The table below lists the mean nearest-neighbour distance and density of states near the Fermi level of 11 sheets that contain tungsten, all calculated with PBE+D3(BJ) in the unnamed code.

```
crystal             form  mean nearest-neighbour distance (Å)  DOS within 0.2 eV of the Fermi level (states/eV per atom)
NbWTe4      single layer                                 2.74                                                      0.658
NbWSe4          2 layers                                 2.55                                                      0.539
NbWSe2S2        3 layers                                 2.46                                                      0.537
VWS4            3 layers                                 2.36                                                      0.498
NaTiWO4         2 layers                                 2.07                                                      0.430
NbW2Se2S4   single layer                                 2.45                                                      0.412
TaWS4           3 layers                                 2.42                                                      0.411
NbW2Se3S3       2 layers                                 2.45                                                      0.408
WPI             3 layers                                 2.56                                                      0.379
WMo3Te6Se2  single layer                                 2.66                                                      0.260
WTe2        single layer                                 2.75                                                      0.172
```

We find no obvious pattern linking the density of states near the Fermi level to the mean nearest-neighbour distance across the table. No crystal here has a mean nearest-neighbour distance above that of WTe2, 2.75 Å, and none falls below that of NaTiWO4, 2.07 Å.